Mean nearest-neighbour distance and surface energy of 12 films with (110) faces, from SevenNet-l3i5 calculations in SevenNet.

```
crystal        crystal structure    film  mean nearest-neighbour distance (Å)  surface energy (J/m²)
W2Mo5(110)                  C2/m   4.3 Å                                 2.49                    3.0
NbC(110)               rock salt  11.0 Å                                 2.19                    2.5
TaMoN(110)                P4/nmm   8.7 Å                                 2.12                    2.3
NiMo(110)                 P4/mmm   9.2 Å                                 2.58                    2.2
IrRu(110)                 P4/mmm   3.8 Å                                 2.55                    1.9
TaMn2Al(110)             Heusler   8.4 Å                                 2.55                    1.9
Co2AgIr(110)                Pmmm   8.5 Å                                 2.46                    1.7
MnAl2Co(110)              P4/mmm   5.9 Å                                 2.45                    1.6
HfTiCuRu(110)               P4mm   6.6 Å                                 2.61                    1.5
NiPtSi(110)         half-Heusler   3.9 Å                                 2.33                    1.4
Fe3C2(110)                I4/mmm   8.0 Å                                 1.92                    0.8
AgGaS2(110)                I-42d  10.0 Å                                 2.33                    0.4
```

No clear link between surface energy and mean nearest-neighbour distance appears here. The highest surface energy belongs to W2Mo5(110) at 3.0 J/m², the lowest surface energy to AgGaS2(110) at 0.4 J/m². Averaged over the 3 crystals that contain molybdenum, surface energy is 2.5 J/m². The remaining crystals average 1.5 J/m².